Below are volume per atom and density of 7 crystals of two elements, calculated with PBE using VASP. The mean atomic mass is not a computed result, it follows from the formula. PBE tends to overestimate volumes slightly, so the densities here are likely slightly low.

| crystal | structure | volume per atom (Å³) | mean atomic mass (u) | density (g/cm³) |
|---|---|---|---|---|
| Nb3Ag | Fm-3m | 18.14 | 96.6 | 8.847 |
| DyBe | P2_1/c | 19.55 | 85.8 | 7.284 |
| Zr7Ge | P-6m2 | 22.56 | 88.9 | 6.543 |
| Ge2Sn | P6_3mc | 23.54 | 88.0 | 6.207 |
| Te3O2 | P6/mmm | 23.71 | 83.0 | 5.810 |
| BiAs2 | P6/mmm | 24.14 | 119.6 | 8.228 |
| Rb2Zn | P6/mmm | 53.20 | 78.8 | 2.459 |

At 8.847 g/cm³, the density of Nb3Ag is the highest here. The density of Rb2Zn, 2.459 g/cm³, is the lowest. A higher mean atomic mass usually goes with a higher density. An exception: Zr7Ge has a higher mean atomic mass than DyBe (88.9 u, 85.8 u), and still its density is lower (6.543 g/cm³, 7.284 g/cm³). More room per atom explains it: 22.56 Å³ for Zr7Ge against 19.55 Å³ for DyBe. As density is mean atomic mass divided by volume per atom, this outweighs the heavier atoms of Zr7Ge.